# Calculated values of volume per atom and formation energy for crystals of space group P-3m1

For 16 crystals of space group P-3m1, the volume per atom and formation energy were calculated with MACE-MPA-0, using MACE 0.3.16. The results are collected in the following table. The column with the mean atomic mass did not come from the calculations but from the formulas. These calculations said nothing about whether all the crystals could actually be made, and several existed only on paper.

| crystal | mean atomic mass (u) | volume per atom (Å³) | formation energy (eV/atom) |
|---|---|---|---|
| SrMg2As2 | 57.2 | 25.416 | -0.9676 |
| ZrTi2Pb3S9 | 73.1 | 23.497 | -0.8373 |
| CuAuSn2 | 124.5 | 21.634 | -0.1035 |
| Zn2Cd4Se3S3 | 76.1 | 20.794 | -0.4543 |
| NaVS2 | 34.5 | 18.025 | -1.0161 |
| CrAuS2 | 78.3 | 17.433 | -0.1697 |
| Y3ScO6 | 40.8 | 15.025 | -3.4901 |
| Ba3CaRu2O9 | 53.2 | 14.544 | -2.2025 |
| Cu2Ru3 | 86.1 | 14.387 | 0.7602 |
| ScBiO3 | 60.4 | 13.682 | -2.3678 |
| Fe3Ni2Ir4Si3 | 94.8 | 12.756 | -0.2873 |
| ZrHf2CN2 | 81.4 | 12.051 | -1.5569 |
| NbW2C3 | 82.8 | 10.764 | -0.0375 |
| Ti2InN3 | 42.1 | 10.736 | -0.9673 |
| Ti2CN | 30.4 | 9.830 | -1.2578 |
| CrWN2 | 66.0 | 9.245 | -0.3529 |

The values of the mean atomic mass were scattered without a clear pattern when set against the volume per atom. With a volume per atom of 10.764 Å³ for NbW2C3 and 10.736 Å³ for Ti2InN3, the two were almost equal in this respect, yet their mean atomic mass differed clearly, at 82.8 u against 42.1 u.